The table gives density of states near the Fermi level and change in volume per atom for 8 point defects in crystals that contain tin, calculated with PBEsol in CP2K.

| crystal | crystal structure | defect | DOS within 0.4 eV of the Fermi level (states/eV per atom) | change in volume (%) |
|---|---|---|---|---|
| Sn3P2N2 | P2_1/m | Se-doped, cell of 28 atoms | 0.1 | 1.918 |
| SiGeSn | Pmm2 | 25% In | 0.2 | -0.846 |
| Cd2SnSe3 | P-3m1 | Li-doped, cell of 24 atoms | 0.2 | -3.088 |
| Si5Sn3 | P3m1 | 20% Al | 0.2 | 2.784 |
| Sn4As3 | R-3m | 16.7% P | 0.3 | -1.271 |
| Cu3Au3Sn5Bi | P3m1 | 11.1% Ag | 0.4 | 0.021 |
| ZnNiSn2 | P-3m1 | 16.7% Ag, −2% biaxial strain in the (0001) plane | 0.4 | 1.290 |
| CoSn2 | I4/mcm | 25% Sb | 0.6 | 0.494 |

Knowing the density of states near the Fermi level of a crystal in this table says little about its change in volume per atom. The smallest change in volume per atom is that of Li-doped Cd2SnSe3, -3.088 %. The largest is that of Si5Sn3 with 20% Al, 2.784 %.